# Crystals that contain selenium: density, volume per atom and band gap

Calculations with HSE06+D3, performed in VASP, provide the density, volume per atom and band gap of the 15 crystals that contain selenium gathered in the following table. The mean atomic mass listed in the table follows from the formula alone and was not computed.

```
crystal,density (g/cm³),volume per atom (Å³),band gap (eV),mean atomic mass (u)
Bi2Te2Se (R-3m),7.67,32.6,0.64,150.4
HgSe (P3_221),8.54,27.2,1.59,139.8
Bi4TeSe3S2 (Cm),7.24,29.0,0.81,126.5
W2TeSe2S (P3m1),9.17,20.7,1.12,114.2
WSeS (Imm2),8.54,19.1,1.56,98.3
Hf2TiSe5S (P3m1),6.38,24.0,0.58,92.4
Ga7InTe3Se5 (P3m1),5.17,27.7,1.01,86.3
Mo4Se7S (R3m),6.75,19.9,1.48,80.7
Zr3Se5S (R3),5.07,25.5,1.13,77.8
MgGa2Se4 (R-3m),4.69,24.3,1.32,68.5
Ga4Se3S (Pm),4.66,24.4,2.10,68.5
Mo2SeS3 (Pm),5.56,18.3,1.50,61.2
P8Se11S (P1),3.62,26.3,2.81,57.4
MgSe (rock salt),4.30,19.9,2.68,51.6
SiSeS (P2/m),3.85,20.0,1.28,46.4
```

Crystals with a higher mean atomic mass tend to have a higher density as well. Among the departures from this tendency is Bi2Te2Se. Its mean atomic mass of 150.4 u exceeds the 114.2 u of W2TeSe2S, whereas its density (7.67 g/cm³) is lower than the 9.17 g/cm³ found for W2TeSe2S.

The atoms of Bi2Te2Se take up more room than those of W2TeSe2S, at 32.6 Å³ against 20.7 Å³ per atom. Because density is mean atomic mass over volume per atom, this is why Bi2Te2Se is less dense even though its atoms are heavier. Of all entries, W2TeSe2S shows the highest density and P8Se11S the lowest. Whether all of these crystals can be prepared is not something these calculations can show, and a number of them exist only on paper.